I calculated the distance to the site's neighbours and substitution energy of 6 point defects in crystals that contain tantalum with PET-OMat-S, using UPET 0.3.1, and the values are collected in the table below.

\begin{tabular}{lrrrr}
\hline
crystal & crystal structure & defect & mean distance to neighbours (Å) & substitution energy (eV) \\
\hline
TaSiC2 & P3m1 & Nb-doped, cell of 36 atoms & 2.1138 & 0.25 \\
TaNbAl6 & Cmmm & Cd-doped, cell of 32 atoms & 2.8723 & 1.13 \\
Ta4SeS & – & Br-doped, sheet, cell of 24 atoms & 3.2267 & 1.13 \\
TaNb3N4 & P-6m2 & C-doped, cell of 32 atoms & 2.2410 & 1.38 \\
ZrHfTaS6 & – & P-doped, sheet, cell of 27 atoms & 2.5229 & 1.87 \\
TaGaCd2P4 & Pmm2 & Si-doped, cell of 32 atoms & 2.5880 & 1.94 \\
\hline
\end{tabular}

There is no pattern I can make out linking substitution energy to distance to the site's neighbours for these crystals. I get the largest distance to the site's neighbours for Br-doped Ta4SeS (3.2267 Å) and the smallest distance to the site's neighbours for Nb-doped TaSiC2 (2.1138 Å). The defect energies assume neutral defects and atoms exchanged with the pure elements.